Mean nearest-neighbour distance, density and band gap for a set of crystals that contain carbon

Using PBE+D3 in SIESTA 5.4.2, I worked out the mean nearest-neighbour distance, density and band gap for 10 crystals that contain carbon, and these calculated values make up the table below. The mean atomic mass in the table is not a calculated result, as it follows directly from the chemical formula.

| crystal | structure | mean nearest-neighbour distance (Å) | mean atomic mass (u) | density (g/cm³) | band gap (eV) |
|---|---|---|---|---|---|
| Li4Se6CO | P31m | 2.2117 | 44.1 | 3.98 | 0.000 |
| SrMg2CO | P3m1 | 2.3339 | 32.8 | 3.47 | 0.000 |
| LiBC | P6_3/mmc | 1.8451 | 9.9 | 2.17 | 0.870 |
| Mg4CBr4 | I4/mmm | 2.5800 | 47.6 | 3.97 | 1.030 |
| SiC | zinc blende | 1.8998 | 20.0 | 3.15 | 1.369 |
| LiC | Immm | 1.7368 | 9.5 | 1.36 | 3.067 |
| Na2CO3 | C2/m | 1.6796 | 17.7 | 2.54 | 4.085 |
| CaCO3 | R-3c | 1.5174 | 20.0 | 2.67 | 4.992 |
| CO2 | P4_12_12 | 1.3841 | 14.7 | 3.19 | 6.370 |
| SiCO4 | C222_1 | 1.4397 | 17.3 | 2.91 | 6.500 |

Averaged over the 3 crystals that contain lithium, the band gap is 1.312 eV, compared with 3.478 eV for the rest. In most cases a larger band gap goes with a smaller mean nearest-neighbour distance. One exception concerns Mg4CBr4 and Li4Se6CO. The band gap is larger for Mg4CBr4 (1.030 eV) than for Li4Se6CO (0.000 eV), while the mean nearest-neighbour distance of Mg4CBr4, at 2.5800 Å, is larger than that of Li4Se6CO, at 2.2117 Å. Measured band gaps are usually larger than those calculated with PBE+D3.